Crystals of the CsCl type: phonon-limited resistivity at 300 K, product of resistivity and mean free path, density and electron–phonon coupling constant

This table holds phonon-limited resistivity at 300 K, product of resistivity and mean free path, density and electron–phonon coupling constant for 10 crystals of the CsCl type. The values come from r2SCAN calculations run in the unnamed code.

```
crystal  resistivity from phonons at 300 K (μΩ cm)  resistivity × mean free path (×10⁻¹⁶ Ω m²)  density (g/cm³)  electron–phonon coupling λ
LiLu                                         21.42                                       13.37              6.3                         0.3
LiIn                                         12.73                                       10.00              5.3                         0.7
LiAg                                          7.63                                        9.76              6.2                         0.4
TaW                                           6.80                                        6.14             18.0                         0.5
ZrRu                                          6.21                                       17.57              9.2                         0.2
CaLi                                          5.62                                       11.06              1.2                         0.2
HfRu                                          5.52                                       23.36             13.8                         0.1
TiRu                                          5.33                                       16.60              8.6                         0.1
AlRh                                          4.18                                       17.37              8.2                         0.1
ZnCu                                          4.01                                        7.10              8.6                         0.3
```

The product of resistivity and mean free path and the electron–phonon coupling constant tend to move in opposite directions: a larger product of resistivity and mean free path usually comes with a smaller electron–phonon coupling constant. LiIn and ZnCu go against this. The product of resistivity and mean free path is 10.00 ×10⁻¹⁶ Ω m² for LiIn and 7.10 ×10⁻¹⁶ Ω m² for ZnCu, while the electron–phonon coupling constant is 0.7 for LiIn and 0.3 for ZnCu, so LiIn has the larger electron–phonon coupling constant despite its larger product of resistivity and mean free path. Another case that does not fit is ZrRu compared with TiRu. With 17.57 ×10⁻¹⁶ Ω m², ZrRu has a larger product of resistivity and mean free path than TiRu with 16.60 ×10⁻¹⁶ Ω m², and still the electron–phonon coupling constant of ZrRu (0.2) is larger than that of TiRu (0.1). The product of resistivity and mean free path grows steadily along TiRu 16.60 ×10⁻¹⁶ Ω m², ZrRu 17.57 ×10⁻¹⁶ Ω m², HfRu 23.36 ×10⁻¹⁶ Ω m², where a single element is replaced by the next one down its group. The 3 crystals that contain ruthenium have a mean product of resistivity and mean free path of 19.18 ×10⁻¹⁶ Ω m². The others average 10.69 ×10⁻¹⁶ Ω m².